We calculate the Fermi velocity and density of states near the Fermi level of 15 crystals that contain carbon. We use revPBE and run the calculations in GPAW 26.7.0. The table below shows the results. We take the structures as relaxed with PBE. No calculation gives the mean atomic mass. We take it from the formula.

| crystal | structure | mean atomic mass (u) | mean Fermi velocity (×10⁵ m/s) | DOS within 0.2 eV of the Fermi level (states/eV per atom) |
|---|---|---|---|---|
| VGaGeC | R3m | 51.3 | 4.07 | 0.62 |
| TiSiSnC | Pmm2 | 51.7 | 2.70 | 0.60 |
| TaSiSnC | Pmm2 | 84.9 | 3.62 | 0.57 |
| NbC | zinc blende | 52.5 | 5.29 | 0.50 |
| TaSiC2 | P3m1 | 58.3 | 3.26 | 0.49 |
| TaMoC2 | R-3m | 75.2 | 5.59 | 0.45 |
| TaVC2 | R-3m | 64.0 | 4.83 | 0.42 |
| YCoC2 | Amm2 | 43.0 | 2.29 | 0.40 |
| TaWC2 | R-3m | 97.2 | 7.30 | 0.39 |
| TaGaGeC | R3m | 83.8 | 6.84 | 0.38 |
| SnGeSiC | Pmm2 | 57.9 | 7.21 | 0.37 |
| TiTaC2 | R3m | 63.2 | 4.85 | 0.36 |
| TaNbC2 | R-3m | 74.5 | 7.30 | 0.35 |
| GePbC2 | R3m | 76.0 | 6.33 | 0.32 |
| TiC | WC type | 29.9 | 2.69 | 0.20 |

- As a rule, a higher Fermi velocity comes with a higher mean atomic mass. The rule is a tendency, not a law.
- TaSiSnC has a Fermi velocity of 3.62 ×10⁵ m/s and a mean atomic mass of 84.9 u. SnGeSiC has a higher Fermi velocity, 7.21 ×10⁵ m/s. Its mean atomic mass, 57.9 u, is nonetheless lower. This pair goes against the trend.
- The mean Fermi velocity is 3.41 ×10⁵ m/s for the 3 crystals that contain titanium and 5.33 ×10⁵ m/s for all others.
- Compare TaWC2 with SnGeSiC. The Fermi velocity is almost equal (7.30 ×10⁵ m/s and 7.21 ×10⁵ m/s). The mean atomic mass is not (97.2 u and 57.9 u).